# Computed values of Young's modulus, elastic constant C13 and bulk modulus, crystals that contain palladium

The table below lists 10 crystals that contain palladium with their Young's modulus, elastic constant C13 and bulk modulus. All values were calculated with PET-MAD-S 1.6 in UPET 0.3.1.

| crystal | Young's modulus (GPa) | C13 (GPa) | bulk modulus (GPa) |
|---|---|---|---|
| YPd3Ge (P4mm) | 102.2 | 101 | 115.9 |
| CuPd2Bi (P-6m2) | 42.0 | 92 | 108.5 |
| CdPdPtSb (P3m1) | 71.3 | 83 | 109.3 |
| AlPd3Pb2 (R-3m) | 62.5 | 83 | 105.0 |
| CaPdBN (P4/nmm) | 163.6 | 81 | 121.1 |
| AgAuPd2Sn (P3m1) | 52.4 | 74 | 108.1 |
| LaAl3Pd (I4mm) | 94.5 | 64 | 76.7 |
| InAuPdSn (P3m1) | 65.0 | 57 | 89.4 |
| PdPtTe2 (R3m) | 52.2 | 29 | 50.8 |
| CaPdBr6 (R-3) | 32.1 | 21 | 27.4 |

Crystals with a higher bulk modulus mostly have a higher elastic constant C13 as well. An exception: CaPdBN has a bulk modulus of 121.1 GPa and CuPd2Bi one of 108.5 GPa, so the bulk modulus of CaPdBN is higher. Even so, the elastic constant C13 of CaPdBN (81 GPa) is lower than that of CuPd2Bi (92 GPa). CaPdBN has the highest bulk modulus of all entries (121.1 GPa), while CaPdBr6 has the lowest (27.4 GPa).